Substitution energy and change in volume per atom of iodine-doped crystals

Below are the substitution energy and change in volume per atom of 14 iodine-doped crystals. All values were calculated with rVV10 using the unnamed plane-wave code.

```
crystal     crystal structure                     defect  substitution energy (eV)  change in volume (%)
SnPbTeSe2                 R3m  I-doped, cell of 35 atoms                     -1.14                   0.9
SiTe2               CdI2 type  I-doped, cell of 54 atoms                     -0.87                   0.8
Zr3TiTe7Se               P3m1  I-doped, cell of 36 atoms                     -0.60                   0.7
Hf3Te4S2                 P3m1  I-doped, cell of 36 atoms                     -0.56                  -0.1
Hf2TeSeS2                P3m1  I-doped, cell of 24 atoms                     -0.44                  -0.2
GeAs2Te4                 R-3m  I-doped, cell of 28 atoms                     -0.36                   2.1
Bi2Te2S                  R-3m  I-doped, cell of 35 atoms                     -0.24                   1.1
VSe2                CdI2 type  I-doped, cell of 27 atoms                     -0.21                   2.3
TaSe2                P6_3/mmc  I-doped, cell of 24 atoms                     -0.20                   1.9
Bi3SbTe5Se                R3m  I-doped, cell of 40 atoms                     -0.03                   1.9
TaS2                 P6_3/mmc  I-doped, cell of 24 atoms                      0.33                   3.9
TaPt3Se4S4               P3m1  I-doped, cell of 36 atoms                      0.34                   2.2
GeS2                 P4_2/nmc  I-doped, cell of 24 atoms                      0.99                   5.6
WMoS4                   P-6m2  I-doped, cell of 24 atoms                      2.30                   3.4
```

On the whole, the change in volume per atom follows the substitution energy upward, although some crystals may not fit the trend. The trend does not hold for I-doped Hf2TeSeS2 compared with I-doped SnPbTeSe2. With -0.44 eV against -1.14 eV, I-doped Hf2TeSeS2 has the higher substitution energy, but its change in volume per atom of -0.2 % is smaller than that of I-doped SnPbTeSe2, which is 0.9 %. All defects here are neutral. Their energies refer to atoms exchanged with the pure elements.